**Crystals that contain sodium compared by mean nearest-neighbour distance and lattice thermal conductivity at 300 K**

The rows hold 8 crystals that contain sodium. Their mean nearest-neighbour distance and lattice thermal conductivity at 300 K are calculated values, obtained with PET-MAD-S 1.6 in UPET.

```
crystal	structure	mean nearest-neighbour distance (Å)	lattice thermal conductivity at 300 K (W/(m K))
CsNaS	P4/nmm	3.08	2
RbNaS	P4/nmm	3.00	2
NaSrAs	P-62m	3.08	2
Na2Te	antifluorite	3.15	4
Na2Se	antifluorite	2.93	5
NaAlO2	P4_12_12	1.89	5
Na2S	antifluorite	2.82	7
NaNbSe2	P6_3/mmc	2.71	10
```

Down one group of the periodic table: Na2S 7 W/(m K), Na2Se 5 W/(m K), Na2Te 4 W/(m K). The lattice thermal conductivity at 300 K falls at each step. Mean nearest-neighbour distance and lattice thermal conductivity at 300 K run in opposite directions, as a rule. A larger mean nearest-neighbour distance mostly comes with a lower lattice thermal conductivity at 300 K. Na2Te and RbNaS go against this. Na2Te has the larger mean nearest-neighbour distance (3.15 Å against 3.00 Å) but the higher lattice thermal conductivity at 300 K (4 W/(m K) against 2 W/(m K)).